We calculate the effective electron mass, effective hole mass and mean nearest-neighbour distance of 9 crystals of space group Cmm2 with PBEsol, using VASP, and collect the results in the table below.

```
crystal,electron mass (mₑ),hole mass (mₑ),mean nearest-neighbour distance (Å)
Ga2AsP,0.1,0.146,2.383
ZnIn2Se2S2,0.1,0.304,2.415
Ba2TeS5,0.4,0.726,2.506
Sc3Al3Ga2As8,0.2,1.273,2.494
HfGe2SnO8,0.3,1.634,1.930
ZrSiSn2O8,0.3,1.674,1.911
Zr2SnPbO8,0.4,1.760,2.088
V2WO8,0.7,1.857,1.746
ZrHf2SiO8,0.7,2.171,1.918
```

The largest mean nearest-neighbour distance belongs to Ba2TeS5, with 2.506 Å. At the other end, the mean nearest-neighbour distance of V2WO8 is smallest, with 1.746 Å. The mean nearest-neighbour distance mostly decreases as the effective hole mass increases: a larger effective hole mass usually comes with a smaller mean nearest-neighbour distance. Compared with Ga2AsP, Ba2TeS5 has a larger effective hole mass (0.726 mₑ against 0.146 mₑ) but a larger mean nearest-neighbour distance (2.506 Å against 2.383 Å), contrary to the trend.